The table below gives the densities of states near the Fermi level of 10 crystals of space group P-6m2 that contain sulfur, calculated with LDA in Quantum ESPRESSO 7.5. Keep in mind that the structures were not relaxed with the same method: the relaxation was done with PBE+D3(BJ). The mean atomic mass follows from the formula of each crystal and was not calculated. Calculations of this kind do not show whether all of these crystals can be made. Some of them exist only on paper.

```
crystal    DOS within 0.2 eV of the Fermi level (states/eV per atom)  mean atomic mass (u)
WMoS2O2                                                         0.12                  62.7
TiMoSe2S2                                                       0.24                  61.0
TiWSe2S2                                                        0.24                  75.6
NbWSe2S2                                                        0.49                  83.1
VWSe2S2                                                         0.51                  76.1
PtMoS4                                                          0.55                  69.9
ReMoS4                                                          0.56                  68.4
NbReS4                                                          0.71                  67.9
ReSeS                                                           0.87                  99.1
VReS4                                                           0.87                  60.9
```

Sorting the table by mean atomic mass does not put the density of states near the Fermi level in any recognisable order. If we split the table, the 4 crystals that contain rhenium average 0.75 states/eV per atom in density of states near the Fermi level, and the rest average 0.36 states/eV per atom.